The table lists density, lattice parameter a, formation energy and band gap for 14 crystals of space group I-4m2 that contain sulfur. I calculated every value with PBE, running Quantum ESPRESSO. With PBE, the calculated band gaps usually come out smaller than the measured values. PBE usually gives volumes slightly larger than measured, and so densities slightly too low.

```
crystal   density (g/cm³)  a (Å)  formation energy (eV/atom)  band gap (eV)
W4CS               15.295  4.566                      0.4857          0.000
GeBiSbS4            5.165  5.566                     -0.1793          0.000
HfTiS4              4.400  4.953                     -1.2873          0.000
W4BS               15.008  4.585                      0.4033          0.000
Hg5Se3S2            7.414  4.359                     -0.1665          0.000
GeSb2S4             4.475  5.501                     -0.1465          0.000
W4SN               15.469  4.588                      0.4506          0.000
Cd3Te2S             5.282  4.541                     -0.4834          0.464
Cd5Se3S2            5.059  4.313                     -0.6231          0.621
Cd3Se2S             5.129  4.320                     -0.6366          0.624
Zn2CdS3             4.275  3.942                     -0.7433          1.532
Zn4CdS5             4.177  3.904                     -0.7704          1.679
Zn4BeS5             3.785  3.752                     -0.8427          2.410
Mg5Se3S2            2.771  4.157                     -1.3153          2.701
```

Crystals with a higher formation energy mostly have a higher density as well, though not in every case. GeSb2S4 and Cd3Te2S go the other way. The formation energy is -0.1465 eV/atom for GeSb2S4 and -0.4834 eV/atom for Cd3Te2S, so higher for GeSb2S4, but the density of GeSb2S4 is lower, 4.475 g/cm³ against 5.282 g/cm³. Averaged over the 3 crystals that contain tungsten, the formation energy comes to 0.4465 eV/atom. For the rest it is -0.6540 eV/atom. Of all the crystals here, W4CS has the highest formation energy (0.4857 eV/atom) and Mg5Se3S2 the lowest (-1.3153 eV/atom).